### Screening of single layers that contain sulfur: electron affinity and ionisation energy

For each of 10 single layers that contain sulfur, the electron affinity and ionisation energy given in the table were obtained from PBE calculations carried out with VASP 6.6.1.

```
crystal,electron affinity (eV),ionisation energy (eV)
MgTiP2S6,4.39,4.415
Ta2W2Te4Se3S,4.92,4.973
Bi2SeS2,3.82,5.104
MnNiP2S6,5.11,5.303
Bi6Te6Se2S,4.59,5.473
As4Se3S3,4.81,5.518
In4Te2SeS,4.37,5.644
ZnS,3.51,6.054
ZrSnSe2S2,5.74,6.082
PtSn2Se2S4,4.80,6.260
```

The data do not indicate a systematic dependence of the ionisation energy on the electron affinity. Of all entries, ZrSnSe2S2 has the largest electron affinity and ZnS the smallest electron affinity, at 5.74 eV and 3.51 eV respectively. Although MgTiP2S6 and In4Te2SeS are close in electron affinity, at 4.39 eV and 4.37 eV, their ionisation energy differs markedly, being 4.415 eV and 5.644 eV respectively.